Table of formation energy, mean nearest-neighbour distance, density and band gap for crystals that contain oxygen

The formation energy, mean nearest-neighbour distance, density and band gap in this table belong to 9 crystals that contain oxygen and result from calculations with PBE in VASP.

| crystal | formation energy (eV/atom) | mean nearest-neighbour distance (Å) | density (g/cm³) | band gap (eV) |
|---|---|---|---|---|
| ZnAl2PbO6 (P-6m2) | -1.463 | 2.04 | 5.87 | 0.0 |
| TaFeSn2O6 (P4/mmm) | -1.677 | 2.12 | 7.37 | 0.0 |
| NaLaHfNbO6 (F-43m) | -2.941 | 2.18 | 6.54 | 0.0 |
| SrRuO3 (Imma) | -1.810 | 2.10 | 6.31 | 0.0 |
| Cu6B2C3O3 (Pmm2) | 0.148 | 1.72 | 5.42 | 0.0 |
| Mg5CuO6 (C2/m) | -2.320 | 2.09 | 4.04 | 0.0 |
| Zn3CdO4 (P-4m2) | -1.308 | 2.04 | 5.75 | 0.2 |
| MgZn2Cd2O5 (C2/m) | -1.408 | 2.15 | 6.61 | 0.3 |
| TaInSn2O6 (P4/mmm) | -1.683 | 2.17 | 7.43 | 1.6 |

- Of all entries, NaLaHfNbO6 shows the largest mean nearest-neighbour distance (2.18 Å) and Cu6B2C3O3 the smallest (1.72 Å).
- As the density rises, the mean nearest-neighbour distance tends to rise too.
- Compare TaFeSn2O6 and NaLaHfNbO6: the density is 7.37 g/cm³ for TaFeSn2O6 and 6.54 g/cm³ for NaLaHfNbO6, while the mean nearest-neighbour distance is 2.12 Å and 2.18 Å. So TaFeSn2O6 has the higher density but a smaller mean nearest-neighbour distance.

The results do not show whether all of these crystals can be made. Some are known only from calculations.